## Calculated surface energy and band gap for films with (001) faces that contain oxygen

The following 10 films with (001) faces that contain oxygen were calculated with PBE in VASP, and the table reports their surface energy and band gap.

| crystal | crystal structure | film | surface energy (J/m²) | band gap (eV) |
|---|---|---|---|---|
| Sr2VO4(001) | I4/mmm | 19.2 Å | 0.597 | 0.000 |
| Sr2MnO4(001) | I4/mmm | 18.8 Å | 0.532 | 0.000 |
| Sr2CuO4(001) | I4/mmm | 18.6 Å | 0.509 | 0.000 |
| TiNbO4(001) | P2_1/c | 7.6 Å | 1.100 | 0.000 |
| HfNbO4(001) | I4_1/a | 7.8 Å | 0.885 | 0.000 |
| TiO2(001) | C2/m | 19.0 Å | 0.388 | 2.474 |
| HfO2(001) | rutile | 11.3 Å | 1.880 | 3.455 |
| MgO(001) | rock salt | 8.5 Å | 0.896 | 3.522 |
| SiO2(001) | P4_12_12 | 10.7 Å | 1.905 | 3.654 |
| CsClO4(001) | F-43m | 4.0 Å | 0.059 | 5.240 |

HfO2(001) and MgO(001) have nearly the same band gap (3.455 eV and 3.522 eV) but clearly different surface energies (1.880 J/m² and 0.896 J/m²). Within this table, knowing the band gap of a crystal gives little indication of its surface energy.